**Crystals of space group Pm: formation energy and band gap**

For 9 crystals of space group Pm, we worked out the formation energy and band gap. The method was PBE, and the program was Quantum ESPRESSO 7.5. The table shows the values. We did not calculate the mean atomic mass. It comes directly from the formula of each crystal.

| crystal | formation energy (eV/atom) | mean atomic mass (u) | band gap (eV) |
|---|---|---|---|
| La2YAlO6 | -3.2654 | 49.0 | 3.23 |
| La3TiO6 | -3.2259 | 56.1 | 0.00 |
| ZrSi2N4 | -0.9998 | 29.1 | 2.13 |
| Ti4Ni4PtSi2Ge | -0.6966 | 62.5 | 0.00 |
| Hf3VB4 | -0.6929 | 78.7 | 0.00 |
| Ti2PdPtSi4 | -0.4963 | 63.7 | 0.00 |
| Al6Sb3As2P | -0.3202 | 59.0 | 0.67 |
| AlGaIn4P6 | -0.3130 | 61.8 | 0.81 |
| Si7Ge | 0.0080 | 33.7 | 0.57 |

The mean band gap is 0.00 eV for the 3 crystals that contain titanium. It is 1.23 eV for the other crystals. In most cases, a higher mean atomic mass goes with a smaller band gap. There may be exceptions. An exception is AlGaIn4P6. Its mean atomic mass is higher than that of La3TiO6, at 61.8 u against 56.1 u. Its band gap is larger, though, at 0.81 eV against 0.00 eV.